The band gap, volume per atom and density given below for 13 crystals that contain oxygen come from calculations with LDA in GPAW. The mean atomic mass listed in the table is taken from the formula rather than from the calculations.

| crystal | band gap (eV) | volume per atom (Å³) | mean atomic mass (u) | density (g/cm³) |
|---|---|---|---|---|
| Zr3TiO8 (I-42m) | 3.43 | 10.52 | 37 | 5.9 |
| ScInO3 (R-3) | 3.42 | 11.73 | 42 | 5.9 |
| CdCuO2 (P4/mmm) | 0.00 | 10.93 | 52 | 7.9 |
| La2ScFeO6 (P4/mmm) | 0.00 | 11.63 | 47 | 6.8 |
| Ca2O (R-3m) | 0.00 | 20.07 | 32 | 2.7 |
| LiScO2 (I4_1/amd) | 3.88 | 9.68 | 21 | 3.6 |
| Pb2SO (R-3m) | 0.00 | 20.36 | 116 | 9.4 |
| TiO2 (Fd-3m) | 3.36 | 23.65 | 27 | 1.9 |
| Ba2HfNbO6 (P4/mmm) | 0.00 | 13.59 | 64 | 7.8 |
| Sr2CaTi3O9 (Cmmm) | 1.86 | 11.36 | 34 | 4.9 |
| SnO2 (CdI2 type) | 2.06 | 12.94 | 50 | 6.4 |
| Ca2ScTaO6 (Fm-3m) | 3.12 | 12.33 | 40 | 5.4 |
| CO2 (P6_222) | 6.37 | 7.88 | 15 | 3.1 |

- There is a general tendency for the mean atomic mass to be lower where the band gap is larger.
- ScInO3 and Ca2O run against this tendency. Although the band gap of ScInO3 is larger, 3.42 eV as against 0.00 eV, its mean atomic mass (42 u) is higher than that of Ca2O (32 u).
- Zr3TiO8 likewise breaks the pattern when set beside TiO2. With 3.43 eV, its band gap is larger than the 3.36 eV of TiO2, but its mean atomic mass (37 u) is higher than that of TiO2 (27 u).